Here we report calculated maximum shift of a host atom, defect formation energy and outward shift of the neighbours for 11 zirconium vacancies. All values come from MACE-MPA-0 calculations run in MACE.

```
crystal     crystal structure                                              defect  max. shift of a host atom (Å)  defect formation energy (eV)  mean outward shift of neighbours (Å)
ZrNi2             cubic Laves                        Zr vacancy, cell of 23 atoms                           0.60                         -0.39                                 -0.07
ZrTiH2                   Pmmm                        Zr vacancy, cell of 31 atoms                           0.30                          2.07                                 -0.15
ZrTiPt2Si4                 Pm                        Zr vacancy, cell of 31 atoms                           0.52                          2.53                                 -0.15
ZrTi2N3                 P-3m1                        Zr vacancy, cell of 23 atoms                           0.10                          2.94                                  0.03
ZrZn3Ni2               P6/mmm                        Zr vacancy, cell of 35 atoms                           0.09                          3.51                                  0.01
Zr2CO                  P4/mmm  Zr vacancy (next to 4 C and 2 O), cell of 31 atoms                           0.09                          3.67                                  0.05
ZrCuSiAs               P4/nmm                        Zr vacancy, cell of 31 atoms                           0.09                          3.94                                 -0.07
ZrHfMo4                 F-43m                        Zr vacancy, cell of 23 atoms                           0.04                          4.75                                 -0.02
ZrW2              cubic Laves                        Zr vacancy, cell of 23 atoms                           0.03                          4.83                                 -0.01
Zr3TiC4                 Pm-3m                        Zr vacancy, cell of 31 atoms                           0.09                          8.25                                  0.07
Zr2HfTiO8                  Pm          Zr vacancy (site 1 of 2), cell of 23 atoms                           1.33                         13.77                                  0.26
```

The defect formation energy ranges from -0.39 eV for the Zr vacancy in ZrNi2 to 13.77 eV for the Zr vacancy in Zr2HfTiO8. The defect formation energy and the outward shift of the neighbours largely go together in this set: a higher defect formation energy usually comes with a larger outward shift of the neighbours.

Compare the Zr vacancy in ZrCuSiAs and the Zr vacancy in ZrTi2N3. The Zr vacancy in ZrCuSiAs has the higher defect formation energy, 3.94 eV against 2.94 eV, yet the outward shift of the neighbours of the Zr vacancy in ZrCuSiAs, at -0.07 Å, is smaller than the 0.03 Å of the Zr vacancy in ZrTi2N3. The tendency also fails for the Zr vacancy in ZrW2 compared with the Zr vacancy in Zr2CO. The defect formation energy of the Zr vacancy in ZrW2 is higher (4.83 eV against 3.67 eV), and yet its outward shift of the neighbours is smaller than that of the Zr vacancy in Zr2CO (-0.01 Å against 0.05 Å). All defects are neutral, and their energies refer to atoms exchanged with the pure elements.